# Calculated density of states near the Fermi level, density, volume per atom and formation energy of crystals that contain niobium

For 10 crystals that contain niobium, we calculated density of states near the Fermi level, density, volume per atom and formation energy with r2SCAN+rVV10 in the unnamed code. The results are in the table.

| crystal | structure | DOS within 0.2 eV of the Fermi level (states/eV per atom) | density (g/cm³) | volume per atom (Å³) | formation energy (eV/atom) |
|---|---|---|---|---|---|
| NbWTeSe3 | P3m1 | 0.54 | 7.83 | 22.67 | -0.64 |
| NbN | NiAs type | 0.18 | 8.38 | 10.60 | -1.39 |
| NbSnS4 | P-3m1 | 0.37 | 4.43 | 21.25 | -0.89 |
| NbSi2 | I4/mmm | 0.29 | 5.66 | 14.58 | -0.45 |
| TaNbPdSe6 | Cm | 0.14 | 7.08 | 22.25 | -0.80 |
| NbMoTe4 | P-6m2 | 0.52 | 7.32 | 26.43 | -0.41 |
| NbWTe4 | P-6m2 | 0.50 | 8.23 | 26.48 | -0.30 |
| HfNbW2N4 | P3m1 | 0.45 | 13.68 | 10.55 | -0.82 |
| Ti2NbSe2S4 | P3m1 | 0.34 | 4.33 | 20.23 | -1.39 |
| NbPtSe2S2 | C2/m | 0.53 | 6.55 | 21.56 | -0.64 |

In volume per atom, HfNbW2N4 sits at the bottom with 10.55 Å³. NbWTe4 sits at the top with 26.48 Å³. In most cases, the crystal with the higher formation energy also has the larger volume per atom. NbSi2 and TaNbPdSe6 break the trend. With -0.45 eV/atom, the formation energy of NbSi2 is higher than the -0.80 eV/atom of TaNbPdSe6. The volume per atom of NbSi2 is smaller, though: 14.58 Å³ against 22.25 Å³. HfNbW2N4 and Ti2NbSe2S4 are also an exception. HfNbW2N4 has the higher formation energy (-0.82 eV/atom against -1.39 eV/atom), but its volume per atom is smaller: 10.55 Å³ against 20.23 Å³. Crystals that contain tellurium (3 of them) average 25.19 Å³ in volume per atom, the rest 17.29 Å³.